## Listing of density, volume per atom and band gap for crystals that contain oxygen

We calculate density, volume per atom and band gap for 11 crystals that contain oxygen with r2SCAN, using the unnamed plane-wave code, and list them below.

| crystal | structure | density (g/cm³) | volume per atom (Å³) | band gap (eV) |
|---|---|---|---|---|
| Na2CO3 | P6_3/mmc | 2.4 | 12.04 | 3.98 |
| YScNb2O8 | I-4 | 5.3 | 11.64 | 3.97 |
| ScNbO4 | I4_1/a | 5.1 | 10.93 | 3.84 |
| Sr2TiSnO6 | I4/m | 5.8 | 12.58 | 3.60 |
| Ta2O5 | Pbam | 6.1 | 17.25 | 3.55 |
| Li3Al2GaO6 | Cm | 3.2 | 10.24 | 2.17 |
| LiGaO2 | R3m | 4.2 | 10.75 | 1.44 |
| SO3 | Pnma | 2.9 | 11.49 | 1.41 |
| ZnCd5O6 | P31m | 6.5 | 15.42 | 0.23 |
| Ag2O | antifluorite | 8.3 | 15.45 | 0.00 |
| SrRuO3 | I4/mcm | 6.5 | 12.13 | 0.00 |

Crystals with a higher density tend to have a larger volume per atom as well. Not every pair follows the rule. The density of ScNbO4 is higher than that of Na2CO3, 5.1 g/cm³ against 2.4 g/cm³, yet its volume per atom, 10.93 Å³, is smaller than that of Na2CO3, 12.04 Å³. Compare also LiGaO2 with SO3: the higher density belongs to LiGaO2 at 4.2 g/cm³, against 2.9 g/cm³ for SO3, yet LiGaO2 has the smaller volume per atom, 10.75 Å³ against 11.49 Å³. Density equals the mean atomic mass divided by the volume per atom. With mass in u and volume in Å³, multiplying by 1.6605 gives g/cm³. The volume per atom ranges from 10.24 Å³ for Li3Al2GaO6 to 17.25 Å³ for Ta2O5.